Results for films with (11-20) faces: band gap, ionisation energy and electron affinity

Below are band gap, ionisation energy and electron affinity of 9 films with (11-20) faces. All values come from vdW-DF-cx calculations run in SIESTA 5.4.2. Relaxation was done separately, with PBE, ahead of these calculations.

| crystal | crystal structure | film | band gap (eV) | ionisation energy (eV) | electron affinity (eV) |
|---|---|---|---|---|---|
| GaInN2(11-20) | R3m | 8.5 Å | 0.6 | 5.179 | 4.576 |
| InCuO2(11-20) | R-3m | 6.7 Å | 0.3 | 4.800 | 4.486 |
| CdHgSeS(11-20) | P3m1 | 8.6 Å | 1.4 | 5.841 | 4.465 |
| ZnSiN2(11-20) | R3m | 4.6 Å | 1.0 | 5.478 | 4.464 |
| Zn2CdHgS4(11-20) | P3m1 | 10.0 Å | 1.7 | 5.719 | 4.048 |
| MgZn2Te3(11-20) | P3m1 | 8.9 Å | 2.2 | 5.437 | 3.253 |
| ZnBe3Te2S2(11-20) | R3m | 3.8 Å | 3.3 | 6.088 | 2.813 |
| CsRbICl(11-20) | R3m | 7.7 Å | 3.6 | 4.775 | 1.190 |
| BaSrO2(11-20) | R-3m | 9.6 Å | 1.7 | 2.084 | 0.358 |

- Where the band gap is larger, the electron affinity is smaller in most cases.
- Not every pair follows this. For ZnBe3Te2S2(11-20) the band gap is 3.3 eV, for BaSrO2(11-20) it is 1.7 eV, yet the electron affinity of ZnBe3Te2S2(11-20), at 2.813 eV, is larger than the 0.358 eV of BaSrO2(11-20).
- The electron affinity is largest for GaInN2(11-20) and smallest for BaSrO2(11-20), at 4.576 eV and 0.358 eV.